### Crystals that contain germanium and their Debye temperature, mean nearest-neighbour distance and Young's modulus

The table lists 9 crystals that contain germanium together with their Debye temperature, mean nearest-neighbour distance and Young's modulus, as calculated with PET-OMAD-S in UPET 0.3.1.

```
crystal,structure,elastic Debye temperature (K),mean nearest-neighbour distance (Å),Young's modulus (GPa)
ZrSi4GeN8,F-43m,774,1.8976,307
Sc2GeS4,I-4m2,420,2.5366,103
Si2Ge3Sn,Pmn2_1,321,2.4200,90
Hf3Ge3N8,P-6,316,1.9023,103
Si3Ge3Sn2,Pm,301,2.4466,81
PdPtGe2,Pmc2_1,277,2.4833,136
Ge2TeSe,Pm,229,2.6642,61
ZrPtGe2,Pmn2_1,181,2.5830,57
GePb3,P2/m,97,2.9623,22
```

Where the Debye temperature is higher, the Young's modulus is usually higher too. Si2Ge3Sn and PdPtGe2 go against this. The Debye temperature of Si2Ge3Sn is higher (321 K versus 277 K), but its Young's modulus, 90 GPa, is lower than the 136 GPa of PdPtGe2.